Crystals that contain sodium: calculated density, mean nearest-neighbour distance and formation energy

For 13 crystals that contain sodium I calculated the density, mean nearest-neighbour distance and formation energy with PET-OMAD-S+D3(BJ), running the calculations in UPET. The results are in the table that follows. Unlike the other columns, the mean atomic mass follows from the formula alone.

\begin{tabular}{lrrrrr}
\hline
crystal & structure & density (g/cm³) & mean nearest-neighbour distance (Å) & mean atomic mass (u) & formation energy (eV/atom) \\
\hline
NaBiTeSe & P3m1 & 5.471 & 2.866 & 109.64 & -0.34 \\
Na2LuAgI6 & Fm-3m & 4.759 & 3.110 & 109.02 & -1.08 \\
NaTaSeS & P-6m2 & 7.376 & 2.576 & 78.74 & -1.20 \\
NaPTeSe & P3m1 & 3.677 & 2.546 & 65.13 & 0.00 \\
NaSrIn3P4 & P-43m & 4.067 & 2.618 & 64.33 & -0.24 \\
NaNbSeS & P-6m2 & 5.280 & 2.580 & 56.73 & -1.25 \\
NaBr & rock salt & 3.485 & 2.905 & 51.45 & -1.80 \\
Na3BrCl2 & P-3m1 & 2.758 & 2.788 & 36.63 & -1.89 \\
NaLi2As & Heusler & 3.103 & 2.688 & 27.95 & -0.68 \\
NaMgP & P6\_3mc & 1.869 & 2.607 & 26.09 & -0.42 \\
NaHS & Pbcm & 2.010 & 1.818 & 18.69 & -0.79 \\
NaHS & R3m & 2.006 & 1.746 & 18.69 & -0.80 \\
NaHS & P4/nmm & 1.831 & 1.831 & 18.69 & -0.76 \\
\hline
\end{tabular}

On the whole, the mean atomic mass is higher where the density is higher, though not in every case. The tendency does not hold for NaNbSeS and NaPTeSe. The density of NaNbSeS is 5.280 g/cm³ and that of NaPTeSe is 3.677 g/cm³, but the mean atomic mass of NaNbSeS, 56.73 u, is lower than the 65.13 u of NaPTeSe.

Although the atoms of NaPTeSe are heavier than those of NaNbSeS, NaPTeSe is less dense. This follows from its larger volume per atom: 29.41 Å³, compared with 17.84 Å³. A further exception is NaHS (Pbcm). Its density is higher than that of NaMgP (2.010 g/cm³ against 1.869 g/cm³), yet its mean atomic mass is lower (18.69 u against 26.09 u). I find NaMgP less dense than NaHS (Pbcm) even though its atoms are heavier. Each atom occupies 23.19 Å³, against 15.44 Å³ in NaHS (Pbcm), and this outweighs the extra mass. If I take the 4 crystals that contain selenium, their densities average 5.451 g/cm³. For the rest of the table the average is 2.876 g/cm³. The density ranges from 1.831 g/cm³ for NaHS (P4/nmm) to 7.376 g/cm³ for NaTaSeS.